Calculated formation energy, density and mean nearest-neighbour distance for crystals that contain sulfur

This table holds calculated formation energy, density and mean nearest-neighbour distance for 18 crystals that contain sulfur. The calculations used PBE and were run in VASP. Mean atomic masses are taken from the formulas and are not calculated results. I expect the volumes from PBE to be slightly larger than measured, and the densities therefore slightly too low.

| crystal | structure | formation energy (eV/atom) | density (g/cm³) | mean atomic mass (u) | mean nearest-neighbour distance (Å) |
|---|---|---|---|---|---|
| Cd3SeS2 | I4/mmm | −0.48 | 6.1 | 80 | 2.7313 |
| NiS2 | Pnma | −0.21 | 4.4 | 41 | 2.1654 |
| NbAlCd2S6 | R3 | −0.73 | 4.1 | 54 | 2.4137 |
| Cd4Hg2SeS5 | P3m1 | −0.46 | 5.6 | 91 | 2.5857 |
| Rb4MoSe3S | R3m | −0.83 | 3.5 | 79 | 2.8667 |
| Cd3WS6 | Fm-3m | 0.16 | 4.9 | 71 | 2.5986 |
| CaSn3Se2S2 | P4/mmm | −0.83 | 4.9 | 77 | 2.9637 |
| RbLiS2 | P3m1 | −0.77 | 2.4 | 39 | 2.6180 |
| HfVS4 | Pc | −1.03 | 5.2 | 60 | 2.4125 |
| LiMn2S4 | spinel | −0.75 | 3.4 | 35 | 2.3420 |
| Sn4Pb2Se5S | Cm | −0.47 | 6.4 | 110 | 2.9127 |
| Sc4S3O3 | P2/m | −2.41 | 3.4 | 32 | 2.2606 |
| Ti2P4S | P-6m2 | −0.12 | 2.7 | 36 | 2.3530 |
| Nb2AlAsS4 | P-3m1 | −0.76 | 4.6 | 52 | 2.4503 |
| ZnCdHg2SeS3 | Pmm2 | −0.40 | 6.1 | 94 | 2.4948 |
| WS3 | P2_1/c | −0.33 | 4.1 | 70 | 2.2281 |
| Pb6Te3Se2S | C2 | −0.46 | 7.8 | 151 | 3.0421 |
| EuGa2Se2S2 | Pm | −1.07 | 4.8 | 73 | 2.4656 |

Crystals with a higher mean atomic mass mostly have a higher density as well. The tendency does not hold for Rb4MoSe3S and HfVS4. With 79 u against 60 u, Rb4MoSe3S has the higher mean atomic mass, but its density, 3.5 g/cm³, is lower than that of HfVS4, 5.2 g/cm³.

Rb4MoSe3S is the less dense of the two even though its atoms are heavier. They take up more room, 37.449 Å³ per atom against 18.885 Å³ for HfVS4, and this is what decides it. Although Cd3SeS2 and Rb4MoSe3S match closely in mean atomic mass (80 u against 79 u), their density is clearly different (6.1 g/cm³ against 3.5 g/cm³).